Density of states near the Fermi level and density computed for crystals of space group C2/m

The table lists the density of states near the Fermi level and density of 21 crystals of space group C2/m, calculated with r2SCAN in the unnamed code.

```
crystal    DOS within 0.2 eV of the Fermi level (states/eV per atom)  density (g/cm³)
Ta2Nb3N5                                                       0.338           10.960
Ga3Pd7                                                         0.273           10.813
Hf2V2CN3                                                       0.493           10.210
InAuSn                                                         0.360            9.961
Al2Cu2Pt                                                       0.278            9.391
Bi4SbIO4                                                       0.034            9.028
Ta2Nb3As5                                                      0.544            8.957
In5Ag2                                                         0.381            8.196
ZrHfTi2N4                                                      0.388            8.177
Ta2Nb3P5                                                       0.614            8.110
In3Cu2                                                         0.346            8.066
AlCuAg                                                         0.228            7.544
Cd4PbTe5                                                       0.051            7.337
InSb                                                           0.501            7.214
Al2NiRh                                                        0.541            6.840
ZnSnO2                                                         0.109            6.718
TiNbCN                                                         0.353            6.630
ZrTi2VN4                                                       0.341            6.014
Ge3C                                                           0.047            5.675
Ti2CN                                                          0.316            5.163
BaCa5                                                          1.170            2.014
```

In this table the density of states near the Fermi level and the density show no clear relation.